Calculated values of density and elastic constant C11 for 15 crystals of space group P3m1 are collected in the table. All calculations used PBEsol and were run in VASP.

```
crystal	density (g/cm³)	C11 (GPa)
GaInBi2	7.196	61.44
Al2InBi3	6.487	67.61
ZnCdHgTe3	6.545	67.75
InAgSn	8.353	71.60
MgCd2Se3	4.886	76.18
MgCdSeS	4.058	77.24
Cd5HgSe3S3	5.701	83.12
Zn2HgTeSe2	6.489	84.59
ScGaAsP	3.777	91.01
Sn3TeSeS	6.133	95.67
AlGaIn4As6	5.271	99.74
Si2Ge	3.421	172.65
TiMoGe	7.422	197.16
B3PN2	3.310	464.53
Hf2TiC2N	10.900	521.84
```

The lowest density, 3.310 g/cm³, belongs to B3PN2, and the highest, 10.900 g/cm³, to Hf2TiC2N. The elastic constant C11 and the density show no clear relation in this table. Calculations of this kind do not show whether all of these crystals can be made, and some of them exist only on paper.